The volume per atom, Drude plasma energy and product of resistivity and mean free path given here for 11 crystals of two elements come from PBEsol calculations in VASP 6.6.1.

```
crystal             volume per atom (Å³)  Drude plasma energy (eV)  resistivity × mean free path (×10⁻¹⁶ Ω m²)
Pt3Ir (Cu3Au type)                 14.78                       8.2                                       4.031
LiAg (P4/mmm)                      15.00                       7.7                                       9.457
NbW3 (P4/mmm)                      16.06                       7.3                                       9.058
CaBi3 (Cu3Au type)                 29.69                       6.8                                      12.191
Ni2Rh (CdI2 type)                  11.70                       6.8                                       4.619
Al4Co (I4/mmm)                     14.31                       6.4                                       9.755
Cu3Pt (Imm2)                       12.45                       6.3                                       8.911
VC (rock salt)                      8.74                       6.2                                       6.286
LuAl3 (Cu3Au type)                 18.05                       6.1                                      12.375
CaPd5 (P6/mmm)                     17.48                       5.1                                       8.909
HfTi (C2/m)                        19.16                       3.9                                      11.855
```

Of these crystals, CaBi3 has the largest volume per atom, at 29.69 Å³, and VC the smallest volume per atom, at 8.74 Å³. The volume per atom mostly follows the product of resistivity and mean free path, being larger in crystals whose product of resistivity and mean free path is larger. The tendency fails for Al4Co compared with CaPd5: product of resistivity and mean free path 9.755 ×10⁻¹⁶ Ω m² against 8.909 ×10⁻¹⁶ Ω m², yet volume per atom 14.31 Å³ against 17.48 Å³, so its volume per atom is smaller despite its larger product of resistivity and mean free path. Another exception concerns Cu3Pt, whose product of resistivity and mean free path of 8.911 ×10⁻¹⁶ Ω m² is larger than the 4.031 ×10⁻¹⁶ Ω m² of Pt3Ir, but whose volume per atom of 12.45 Å³ is smaller than the 14.78 Å³ of Pt3Ir. CaBi3 and LuAl3 have nearly the same product of resistivity and mean free path (12.191 ×10⁻¹⁶ Ω m² and 12.375 ×10⁻¹⁶ Ω m²) but clearly different volume per atom (29.69 Å³ and 18.05 Å³).